For 12 crystals that contain lutetium, the mean nearest-neighbour distance, minimum optical phonon frequency and maximum zone-centre phonon frequency without LO shift were calculated with PET-OMAD-S. The calculations were run in UPET, and the results are collected in the table below.

```
crystal	structure	mean nearest-neighbour distance (Å)	min. optical phonon at Γ (cm⁻¹)	max. phonon at Γ, no LO shift (cm⁻¹)
LuC2	I4/mmm	1.6563	298	1568.9
LuScN2	C2/m	2.2612	125	606.9
LuRh3B	Pm-3m	2.2326	93	517.7
LuInAu2	Heusler	2.9528	70	112.5
LuScPt2Bi2	R3m	2.7933	58	215.3
Lu3CuTe2S3	P-62m	2.4445	21	375.9
LuBS3	R-3c	1.9839	21	828.3
LuRe6Sn6	P6/mmm	2.8069	-41	228.5
Cs3LuBr6	Fm-3m	3.0893	-51	161.4
LuAlSn	Imma	2.8891	-66	379.2
LuNbO4	I4_1/amd	1.9029	-68	860.6
LuNbO4	P-4m2	2.0651	-119	592.4
```

The mean nearest-neighbour distance ranges from 1.6563 Å for LuC2 to 3.0893 Å for Cs3LuBr6. Where the maximum zone-centre phonon frequency without LO shift is higher, the mean nearest-neighbour distance is mostly smaller. LuAlSn and LuScPt2Bi2 run against this tendency. LuAlSn has the higher maximum zone-centre phonon frequency without LO shift (379.2 cm⁻¹ against 215.3 cm⁻¹), yet its mean nearest-neighbour distance is larger (2.8891 Å against 2.7933 Å). Negative entries in the phonon table are to be read as imaginary frequencies. An imaginary frequency means that the structure cannot remain stable in this form.